# Minimum direct gap and mean nearest-neighbour distance of crystals of three elements

For 9 crystals of three elements, the table gives minimum direct gap and mean nearest-neighbour distance. The values come from r2SCAN+D3(BJ) calculations run in VASP 6.6.1.

```
crystal           minimum direct gap (eV)  mean nearest-neighbour distance (Å)
Ba2AuP (Heusler)                     1.14                                3.385
InAlSb2 (P-4m2)                      1.04                                2.712
Sn2Se3S (P2/m)                       1.19                                2.649
MoTeSe (P-6m2)                       0.55                                2.625
Mo2Se3S (Imm2)                       1.21                                2.483
ZrPtS4 (P2/m)                        1.13                                2.446
Pd3P2S8 (P-3m1)                      1.82                                2.100
AlBP2 (P3m1)                         1.63                                2.080
ScB6N7 (Fmm2)                        2.91                                1.474
```

- At the top of the range in mean nearest-neighbour distance stands Ba2AuP with 3.385 Å. At the bottom stands ScB6N7 with 1.474 Å.
- As a rule, the entries with a larger mean nearest-neighbour distance are those with a smaller minimum direct gap.
- The trend does not hold for Ba2AuP and MoTeSe. Although the mean nearest-neighbour distance of Ba2AuP is larger (3.385 Å versus 2.625 Å), its minimum direct gap is larger (1.14 eV versus 0.55 eV).